# The lattice thermal conductivity at 300 K, density and volume per atom of crystals that contain aluminium from calculations

We use UPET 0.3.1 with PET-OMat-S+D3(BJ) to calculate the lattice thermal conductivity at 300 K, density and volume per atom of 7 crystals that contain aluminium. The table shows the results. We do not calculate the mean atomic mass. We take it from the formula of each crystal.

| crystal | structure | mean atomic mass (u) | lattice thermal conductivity at 300 K (W/(m K)) | density (g/cm³) | volume per atom (Å³) |
|---|---|---|---|---|---|
| AlN | zinc blende | 20.5 | 321 | 3.261 | 10.44 |
| AlBPN | P3m1 | 20.7 | 187 | 3.028 | 11.35 |
| Al2GaP2N | I-4m2 | 33.3 | 30 | 3.401 | 16.25 |
| AlSe | P-6m2 | 53.0 | 17 | 3.588 | 24.52 |
| AlSb | zinc blende | 74.4 | 42 | 4.239 | 29.13 |
| Al5GaSb6 | P3m1 | 77.9 | 27 | 4.449 | 29.09 |
| Al3InSb4 | I-42m | 85.4 | 15 | 4.654 | 30.45 |

Al3InSb4 has the highest density in the table (4.654 g/cm³), and AlBPN has the lowest density (3.028 g/cm³). The density and the mean atomic mass mostly rise together: a higher density usually comes with a higher mean atomic mass. AlN does not follow this trend. Its density is higher than that of AlBPN (3.261 g/cm³ against 3.028 g/cm³), but its mean atomic mass is lower (20.5 u against 20.7 u). Why is AlBPN less dense than AlN when its atoms are heavier? Each atom in AlBPN takes up 11.35 Å³, while in AlN it takes up 10.44 Å³. With density given by mean atomic mass over volume per atom, the larger volume wins. Taking the 3 crystals that contain antimony as one group, we obtain a mean density of 4.447 g/cm³. The other crystals give 3.320 g/cm³.